**Results for crystals that contain niobium: Young's modulus and transverse speed of sound**

The following table contains 14 crystals that contain niobium. For each, the Young's modulus and transverse speed of sound were computed with MACE-MPA-0 in MACE.

| crystal | structure | Young's modulus (GPa) | transverse speed of sound (km/s) |
|---|---|---|---|
| TaNb2C3 | P-3m1 | 483.99 | 4.41 |
| K2NbRuO6 | Fm-3m | 209.66 | 4.14 |
| NbMoC | P4/nmm | 338.61 | 3.93 |
| Ta2NbN3 | Amm2 | 451.29 | 3.68 |
| Nb3CN2 | Amm2 | 231.38 | 3.38 |
| TiNb3Al12 | Im-3m | 121.13 | 3.26 |
| HfNb3O8 | R-3m | 206.86 | 3.16 |
| NbRu3 | Cu3Au type | 260.50 | 3.00 |
| YNbNi2Sn2 | R3m | 154.43 | 2.83 |
| TiTaNbNi9 | P4mm | 193.38 | 2.75 |
| Ta3NbCr8 | P3m1 | 203.00 | 2.70 |
| TaNbSb2 | Imm2 | 183.06 | 2.66 |
| Ta2NbP3 | Pmc2_1 | 134.10 | 2.29 |
| HfNb3 | P2/m | 58.95 | 1.44 |

Of the crystals in the table, TaNb2C3 has the highest Young's modulus at 483.99 GPa, and HfNb3 the lowest at 58.95 GPa. In general, the Young's modulus is higher where the transverse speed of sound is higher, with some exceptions. One departure from the trend concerns TiNb3Al12 and Ta3NbCr8. With a transverse speed of sound of 3.26 km/s, TiNb3Al12 lies above Ta3NbCr8 at 2.70 km/s, but its Young's modulus, 121.13 GPa, is lower than that of Ta3NbCr8, 203.00 GPa. The 3 crystals that contain carbon have a mean Young's modulus of 351.33 GPa, compared with 197.85 GPa for the remaining ones.